Below, the formation energy and minimum direct gap of 10 crystals that contain tantalum are shown. These values were obtained from r2SCAN calculations in the unnamed plane-wave code.

| crystal | formation energy (eV/atom) | minimum direct gap (eV) |
|---|---|---|
| TaIrO4 (P2_1/c) | -1.940 | 1.076 |
| Ba2TaBiO6 (Amm2) | -2.647 | 1.215 |
| TaIrGe (half-Heusler) | -0.698 | 1.991 |
| LaTaPb2O6 (Pmm2) | -2.437 | 2.362 |
| Ba2TaInO6 (P4/mmm) | -2.912 | 2.405 |
| KSc2TaO6 (P4mm) | -3.127 | 2.555 |
| KTaO3 (cubic perovskite) | -2.926 | 3.265 |
| Ba2LaTaO6 (R-3) | -3.376 | 4.292 |
| Ba2TaGaO6 (Fm-3m) | -3.014 | 4.457 |
| Ca3Ta2O8 (R-3m) | -3.181 | 4.795 |

A tendency is seen between formation energy and minimum direct gap. Where the formation energy is higher, the minimum direct gap is mostly smaller. TaIrGe is an exception. Its formation energy is higher than that of TaIrO4 (-0.698 eV/atom against -1.940 eV/atom). Yet its minimum direct gap, 1.991 eV, is larger than that of TaIrO4, 1.076 eV.